Calculated change in volume per atom, distance to the site's neighbours and gap between filled and empty levels of sodium-doped crystals that contain oxygen

For 7 sodium-doped crystals that contain oxygen, we collect here the change in volume per atom, distance to the site's neighbours and gap between filled and empty levels as obtained from r2SCAN calculations carried out in VASP.

| crystal | crystal structure | defect | change in volume (%) | mean distance to neighbours (Å) | gap between filled and empty levels (eV) |
|---|---|---|---|---|---|
| MgO | rock salt | Na-doped, cell of 32 atoms | 1.6 | 2.210 | 0.000 |
| ZrO2 | P4_2/nmc | Na-doped, cell of 24 atoms | 2.3 | 2.383 | 0.000 |
| K3NbO8 | I-42m | Na-doped, cell of 48 atoms | -1.7 | 2.685 | 3.308 |
| KLaTi2O6 | P4/mmm | Na-doped, cell of 40 atoms | -0.6 | 2.812 | 2.306 |
| Ba2TaGaO6 | Fm-3m | Na-doped, cell of 40 atoms | -1.0 | 2.845 | 0.000 |
| K2CaC2O6 | R-3m | Na-doped, cell of 44 atoms | -0.7 | 2.901 | 4.996 |
| KLaHf2O6 | I-42m | Na-doped, cell of 40 atoms | -0.6 | 3.128 | 4.590 |

A similar distance to the site's neighbours does not guarantee a similar gap between filled and empty levels. For Na-doped KLaTi2O6 and Na-doped Ba2TaGaO6, the distances to the site's neighbours are 2.812 Å and 2.845 Å, while the gaps between filled and empty levels are 2.306 eV and 0.000 eV. On the whole, the gap between filled and empty levels is larger where the distance to the site's neighbours is larger, although the trend is not strict.

An example of an exception is provided by Na-doped Ba2TaGaO6 and Na-doped K3NbO8. The distance to the site's neighbours is larger for Na-doped Ba2TaGaO6 (2.845 Å) than for Na-doped K3NbO8 (2.685 Å), but the gap between filled and empty levels is smaller for Na-doped Ba2TaGaO6, at 0.000 eV against 3.308 eV. If we separate the 4 crystals that contain potassium from the rest, their mean gap between filled and empty levels is 3.800 eV, against 0.000 eV for the others.